With VASP, the mean nearest-neighbour distance, density of states near the Fermi level and density were computed at the rSCAN level for 8 crystals of space group P-62m, which are collected in the following table.

| crystal | mean nearest-neighbour distance (Å) | DOS within 0.2 eV of the Fermi level (states/eV per atom) | density (g/cm³) |
|---|---|---|---|
| GaAg2 | 2.7487 | 0.27 | 9.5 |
| LuPtSn | 2.8384 | 0.30 | 13.0 |
| GaPd2 | 2.5763 | 0.44 | 10.6 |
| GaPt2 | 2.6275 | 0.45 | 17.1 |
| CaAgGe | 2.8494 | 0.48 | 5.7 |
| Zr6NiTe2 | 2.8165 | 0.54 | 7.5 |
| PtWGe | 2.4651 | 0.58 | 16.3 |
| PdWGe | 2.4754 | 0.62 | 13.4 |

Of all entries, CaAgGe has the largest mean nearest-neighbour distance, at 2.8494 Å, and PtWGe the smallest, at 2.4651 Å. A tendency is seen for the mean nearest-neighbour distance to be smaller where the density is higher. Against this tendency, the mean nearest-neighbour distance of LuPtSn (2.8384 Å) is larger than that of GaAg2 (2.7487 Å), even though the density of LuPtSn (13.0 g/cm³) is higher than that of GaAg2 (9.5 g/cm³).